The density of states near the Fermi level and work function of 7 films with (001) faces were calculated with r2SCAN. The program was GPAW 26.7.0. The results are in the table. The structures used here come from an earlier relaxation with LDA.

| crystal | crystal structure | film | DOS within 0.2 eV of the Fermi level (states/eV per atom) | work function (eV) |
|---|---|---|---|---|
| Ru(001) | fcc | 9.4 Å | 1.4 | 4.87 |
| TiSiGe(001) | C2/c | 10.7 Å | 0.6 | 3.88 |
| Ti2Al3Ge(001) | – | 12 Å, Ge at the surface | 0.5 | 3.84 |
| HfGe2(001) | Cmcm | 5.6 Å | 0.4 | 4.29 |
| TiAl2(001) | – | 12 Å, Al at the surface | 0.4 | 4.34 |
| Al5Cu(001) | – | 13 Å, Al at the surface | 0.3 | 4.18 |
| NbSi2(001) | I4/mmm | 12.2 Å | 0.3 | 4.21 |

There is no clear connection between the work function and the density of states near the Fermi level in these data.